This entry recorded the volume per atom and degree of spin polarisation near the Fermi level of 11 crystals of three elements. All values were calculated at the vdW-DF-C09 level with SIESTA.

```
crystal            volume per atom (Å³)  degree of spin polarisation (%)
MnGa2Hg2 (Fmmm)                   19.49                             88.1
VCrS4 (P-6m2)                     15.93                             14.0
LuMnRh2 (Heusler)                 15.80                             44.3
LaCo2P2 (I4/mmm)                  15.55                             32.3
TiMnRh2 (Heusler)                 14.04                             18.2
KFeF3 (I4/mcm)                    13.50                            100.0
Mn3Fe3Sn2 (P-6m2)                 13.30                             28.8
MnAlCu2 (Heusler)                 12.44                              1.3
NbMnO4 (I-4m2)                    11.92                             68.4
CrCdO2 (P4/mmm)                   11.88                             78.4
MnAlNi2 (Heusler)                 11.73                             32.1
```

No crystal in the table exceeded KFeF3 in degree of spin polarisation near the Fermi level, which came to 100.0 %, and none fell below MnAlCu2, at 1.3 %. The degree of spin polarisation near the Fermi level of a crystal here gave no useful indication of its volume per atom. The degree of spin polarisation near the Fermi level was almost equal for LaCo2P2 (32.3 %) and MnAlNi2 (32.1 %), whereas the volume per atom was distinctly different (15.55 Å³ and 11.73 Å³).